VASP was used with revPBE to calculate the formation energy and lattice parameter c of the 7 crystals of space group P4mm tabulated below.

\begin{tabular}{lrr}
\hline
crystal & formation energy (eV/atom) & c (Å) \\
\hline
TaWMo2N2 & -0.34 & 7.8333 \\
Hf2Si2PI & -0.55 & 9.7231 \\
Hf2Si2PCl & -0.74 & 8.1362 \\
Hf2Si2PBr & -0.65 & 8.9152 \\
Hf2TaWN2 & -0.34 & 9.5809 \\
Ti2TaWN2 & -0.41 & 7.9706 \\
Zr2TaWN2 & -0.36 & 9.7216 \\
\hline
\end{tabular}

The series Ti2TaWN2 −0.41 eV/atom, Zr2TaWN2 −0.36 eV/atom, Hf2TaWN2 −0.34 eV/atom replaces one element by the next member of its group each time, and the formation energy increases throughout. The formation energy of a crystal here gives little indication of its lattice parameter c. Of the crystals in the table, 4 contain tantalum. Their mean formation energy is −0.36 eV/atom, whereas the others average −0.65 eV/atom.